### Calculated volume per atom, minimum direct gap and lattice parameter c for crystals of space group I4/mmm that contain oxygen

The table lists volume per atom, minimum direct gap and lattice parameter c for 7 crystals of space group I4/mmm that contain oxygen. All values are calculated with rev-vdW-DF2 in CP2K 2026.2.

```
crystal	volume per atom (Å³)	minimum direct gap (eV)	c (Å)
Ca4P2O	21.7	1.5	15.03
Ba2PbO4	18.2	1.6	13.40
Na2HgO2	15.6	1.8	13.43
Ba2GeO4	15.2	2.6	13.08
Ba2ZrO4	17.1	3.3	13.54
Ba2HfO4	16.7	3.6	13.53
Ca2SiO4	10.8	5.2	11.71
```

Mostly, a crystal with a larger lattice parameter c also has a larger volume per atom. Ba2HfO4 and Ba2PbO4 go against this. Ba2HfO4 has the larger lattice parameter c (13.53 Å against 13.40 Å) but a smaller volume per atom (16.7 Å³ against 18.2 Å³). Ca4P2O has the largest lattice parameter c (15.03 Å), and Ca2SiO4 has the smallest lattice parameter c (11.71 Å).